This table gives calculated values of the elastic constant C44 and Debye temperature for 15 crystals that contain indium, obtained with PBE in GPAW. The mean atomic mass is obtained from the formula alone and is not an outcome of the calculations.

```
crystal                    C44 (GPa)  elastic Debye temperature (K)  mean atomic mass (u)
Ga2InAs3 (P6_3mc)                 27                         278.72                    80
InAs (rock salt)                  16                         229.69                    95
Sc3InN4 (P4/mmm)                 141                         716.32                    38
InAlSb2 (P-4m2)                   31                         230.40                    96
In3Sb2P (I-4m2)                   29                         214.07                   103
NaSrIn3P4 (P-43m)                 11                         205.52                    64
AlIn3N4 (P3m1)                    53                         431.72                    53
In2SbAs (P-4m2)                   29                         209.40                   107
AlInO3 (cubic perovskite)         92                         558.82                    38
AlInO3 (R-3c)                     84                         531.49                    38
LiInTe2 (I-42d)                   15                         157.28                    94
InAs (Pa-3)                       26                         230.85                    95
In2S3 (R-3c)                      17                         258.36                    65
Sc3InC (Pm-3m)                    81                         523.81                    52
KInSn (half-Heusler)               9                         167.84                    91
```

Sc3InN4 has the highest elastic constant C44 in the table (141 GPa). The lowest elastic constant C44 is found for KInSn (9 GPa). There is a general tendency for the elastic constant C44 to be higher where the Debye temperature is higher. Compare In2S3 (Debye temperature 258.36 K, elastic constant C44 17 GPa) with In3Sb2P (Debye temperature 214.07 K, elastic constant C44 29 GPa). The Debye temperature is higher for In2S3, but the elastic constant C44 is lower, contrary to the tendency.